This table reports calculated energy above the bulk, density of states near the Fermi level and mean nearest-neighbour distance for 9 single layers that contain selenium. The calculations used r2SCAN+D3(BJ) in VASP.

```
crystal    energy above the bulk (J/m²)  DOS within 0.2 eV of the Fermi level (states/eV per atom)  mean nearest-neighbour distance (Å)
Bi3Se4                            0.302                                                       0.34                               2.8991
GeTeSe                            0.343                                                       0.44                               2.6485
HfWSe4                            0.420                                                       0.48                               2.5748
HfPtTeSe3                         0.411                                                       0.18                               2.5712
TaMoSe4                           0.477                                                       0.51                               2.5533
TaMoSe2S2                         0.450                                                       0.47                               2.4670
TiSeS                             0.413                                                       0.23                               2.4595
Zn3SiSe                           0.402                                                       0.16                               2.4362
CuSe                              0.625                                                       0.63                               2.4176
```

The lowest density of states near the Fermi level in the table is that of Zn3SiSe (0.16 states/eV per atom), and the highest density of states near the Fermi level is that of CuSe (0.63 states/eV per atom). Across the table, density of states near the Fermi level and energy above the bulk tend to increase together: crystals with a higher density of states near the Fermi level mostly have a higher energy above the bulk. Bi3Se4 and HfPtTeSe3 run counter to this trend. The density of states near the Fermi level is 0.34 states/eV per atom for Bi3Se4 and 0.18 states/eV per atom for HfPtTeSe3, whereas the energy above the bulk is 0.302 J/m² and 0.411 J/m², so that the energy above the bulk of Bi3Se4 is lower despite its higher density of states near the Fermi level.